Crystals of three elements with their calculated volume per atom and density

Listed are 10 crystals of three elements and their volume per atom and density. The calculations used r2SCAN0 and were carried out in the unnamed code. The mean atomic mass is taken from the formula of each crystal. It is not a result of the calculations.

| crystal | volume per atom (Å³) | mean atomic mass (u) | density (g/cm³) |
|---|---|---|---|
| TiSnO4 (I4_1md) | 11.0 | 38.4 | 5.80 |
| YVO4 (I4_1/a) | 11.6 | 34.0 | 4.86 |
| Ca3V2O8 (C2/m) | 12.7 | 26.9 | 3.51 |
| LaVO4 (I4_1/a) | 13.3 | 42.3 | 5.29 |
| TiPdGe (half-Heusler) | 16.9 | 75.6 | 7.43 |
| TiPtGe (half-Heusler) | 17.2 | 105.2 | 10.17 |
| MgCdS2 (Cm) | 23.8 | 50.2 | 3.51 |
| AlAgSe2 (P-4m2) | 24.4 | 73.2 | 4.97 |
| GeSn4Te5 (R-3m) | 30.8 | 118.5 | 6.38 |
| MgCdTe2 (Cm) | 34.1 | 98.0 | 4.77 |

The volume per atom is largest for MgCdTe2, at 34.1 Å³, and smallest for TiSnO4, at 11.0 Å³. Crystals with a higher mean atomic mass tend to have a larger volume per atom as well. Compare TiSnO4 with Ca3V2O8. With 38.4 u against 26.9 u, TiSnO4 has the higher mean atomic mass. Its volume per atom, however, is smaller, at 11.0 Å³ against 12.7 Å³. TiPdGe and MgCdS2 form a further exception. For TiPdGe the mean atomic mass is 75.6 u and for MgCdS2 it is 50.2 u, so TiPdGe has the higher mean atomic mass. Even so, the volume per atom of TiPdGe, 16.9 Å³, is smaller than that of MgCdS2, 23.8 Å³. Splitting the table helps here. The 4 crystals that contain oxygen have a mean volume per atom of 12.2 Å³, the others one of 24.5 Å³.